**Maximum shift of a host atom and outward shift of the neighbours of nickel vacancies**

The table below lists the maximum shift of a host atom and outward shift of the neighbours of 11 nickel vacancies, all calculated with EAM in LAMMPS 22 Jul 2025.

| crystal | crystal structure | defect | max. shift of a host atom (Å) | mean outward shift of neighbours (Å) |
|---|---|---|---|---|
| Fe4CoNi3 | Cmmm | Ni vacancy (next to 2 Co, 8 Fe and 2 Ni), cell of 31 atoms | 0.03 | −0.03 |
| FeNi4 | I4/m | Ni vacancy, cell of 29 atoms | 0.06 | −0.03 |
| FeNi6Pt | P4/mmm | Ni vacancy (next to 8 Ni and 4 Pt), cell of 31 atoms | 0.12 | −0.04 |
| Al2CoNi | P4/mmm | Ni vacancy, cell of 31 atoms | 0.04 | −0.04 |
| FeNi3 | I4/mmm | Ni vacancy (site 2 of 2), cell of 31 atoms | 0.05 | −0.02 |
| FeNi | Fmmm | Ni vacancy (next to 6 Fe and 6 Ni), cell of 31 atoms | 0.03 | −0.02 |
| NiCu2 | Immm | Ni vacancy, cell of 26 atoms | 0.03 | −0.02 |
| Fe2Co2NiPt | P4mm | Ni vacancy, cell of 23 atoms | 0.10 | −0.05 |
| Fe3CoNi8 | Cmmm | Ni vacancy (site 1 of 3), cell of 23 atoms | 0.06 | −0.03 |
| CoNiPd | P3m1 | Ni vacancy, cell of 26 atoms | 0.04 | −0.01 |
| Fe7Ni | Cmmm | Ni vacancy, cell of 31 atoms | 0.09 | −0.05 |

A mean maximum shift of a host atom of 0.07 Å applies to the 8 crystals that contain iron, against 0.04 Å for all other entries. On the whole, outward shift of the neighbours and maximum shift of a host atom pull in opposite directions here: where the outward shift of the neighbours is larger, the maximum shift of a host atom is usually smaller. Exceptions exist. For the Ni vacancy in FeNi3, the outward shift of the neighbours is −0.02 Å and the maximum shift of a host atom 0.05 Å, for the Ni vacancy in Fe4CoNi3 they are −0.03 Å and 0.03 Å, so the outward shift of the neighbours of the Ni vacancy in FeNi3 is larger while its maximum shift of a host atom is larger.